This table holds density and minimum direct gap for 14 crystals of space group I4/m. The values come from PBEsol calculations in VASP.

| crystal | density (g/cm³) | minimum direct gap (eV) |
|---|---|---|
| SnS2 | 3.81 | 0.3 |
| Ca2ScPO6 | 4.03 | 4.2 |
| Ca2ZrTiO6 | 4.35 | 2.9 |
| Ca2ScAsO6 | 4.38 | 3.3 |
| NiO2 | 4.83 | 0.5 |
| Mg2ZrSnO6 | 4.86 | 2.2 |
| Sr2ScNbO6 | 5.25 | 3.1 |
| Ca2NbBiO6 | 5.71 | 2.0 |
| Ca2ZnWO6 | 6.05 | 3.0 |
| Ba2LaVO6 | 6.23 | 1.6 |
| Sr2NbBiO6 | 6.51 | 2.1 |
| Sr2TaGaO6 | 7.09 | 4.1 |
| Ba2NbBiO6 | 7.22 | 2.2 |
| Zr4HfO10 | 7.22 | 3.6 |

- Series with one element replaced down its group: Ca2NbBiO6 5.71 g/cm³, Sr2NbBiO6 6.51 g/cm³, Ba2NbBiO6 7.22 g/cm³. Each step raises the density.
- Knowing the density of a crystal in this table says little about its minimum direct gap.
- The 3 crystals that contain scandium have a mean density of 4.55 g/cm³, the others one of 5.81 g/cm³.